**Selected crystals of space group R3m: calculated shear modulus, bulk modulus and elastic constant C13**

The 20 crystals of space group R3m below are listed with their shear modulus, bulk modulus and elastic constant C13, computed by LDA in CP2K. The column of mean atomic mass is obtained directly from the composition.

| crystal | mean atomic mass (u) | shear modulus (GPa) | bulk modulus (GPa) | C13 (GPa) |
|---|---|---|---|---|
| Bi2Te2Se | 150 | 26.7 | 44.6 | 32 |
| BiSbTe2Se | 133 | 27.4 | 45.3 | 32 |
| HgZnTe2 | 130 | 19.0 | 49.8 | 33 |
| ScGeBiTe4 | 120 | 27.1 | 43.6 | 28 |
| BiAsTe2S | 114 | 25.5 | 40.9 | 26 |
| CdHgSeS | 106 | 16.0 | 60.4 | 44 |
| AlGaIn2Sb4 | 102 | 26.0 | 50.2 | 28 |
| GeSnTeSe | 99 | 30.7 | 45.8 | 30 |
| SbAsSe3 | 87 | 32.6 | 49.8 | 31 |
| Ga4TeSe2S | 75 | 20.4 | 32.2 | 13 |
| AlGaSbAs | 73 | 38.1 | 64.1 | 31 |
| AlInAs2 | 73 | 34.3 | 66.0 | 36 |
| MgHgS2 | 72 | 16.9 | 60.9 | 42 |
| Zn5Te2S3 | 68 | 31.2 | 69.3 | 41 |
| Ga2PBr | 63 | 14.2 | 30.4 | 11 |
| InBAsP | 58 | 49.0 | 86.7 | 50 |
| Al4As3P | 45 | 44.4 | 77.7 | 39 |
| MgSnN2 | 43 | 63.9 | 125.9 | 56 |
| AlAsPN | 37 | 27.7 | 96.0 | 43 |
| GaAlN2 | 31 | 91.2 | 159.5 | 37 |

The table shows a broad positive relation between bulk modulus and shear modulus: a higher bulk modulus usually accompanies a higher shear modulus. An exception is CdHgSeS: its bulk modulus is higher than that of ScGeBiTe4 (60.4 GPa against 43.6 GPa), yet its shear modulus is lower (16.0 GPa against 27.1 GPa). Mean shear modulus: 60.9 GPa for the 3 crystals that contain nitrogen, 28.2 GPa for the rest. The shear modulus ranges from 14.2 GPa for Ga2PBr to 91.2 GPa for GaAlN2.